Here we present effective electron mass and density for 15 crystals of three elements, all calculated with rev-vdW-DF2 in VASP.

```
crystal          electron mass (mₑ)  density (g/cm³)
ZnHgS2 (P-3m1)                  0.1             5.95
Pb2SeS (Amm2)                   0.1             7.97
SnPbO3 (P4mm)                   0.3             8.88
ZrSeS (P3m1)                    0.5             4.71
GeSnO2 (P4mm)                   0.3             5.79
Ge2TeS (R3m)                    0.3             5.31
CuC2N3 (Cmcm)                   0.4             2.67
Ge4Se3S (Pc)                    0.2             5.08
PbSnS2 (P2_1/m)                 0.3             6.33
GaSeBr7 (Pc)                    1.6             3.91
MgPbS2 (R3m)                    0.5             4.36
GeSn7O8 (Cm)                    0.3             6.09
HfSnS4 (P3m1)                   0.6             5.19
La2GeBr2 (R-3m)                 0.4             5.10
Al2SeS (P-6m2)                  0.5             2.92
```

As a general tendency, the density is lower in crystals whose effective electron mass is larger. Compare HfSnS4 and CuC2N3: the effective electron mass is larger for HfSnS4 (0.6 mₑ against 0.4 mₑ), while the density of HfSnS4 is higher (5.19 g/cm³ against 2.67 g/cm³). For the 4 crystals that contain lead, the density averages 6.88 g/cm³. The other crystals average 4.79 g/cm³.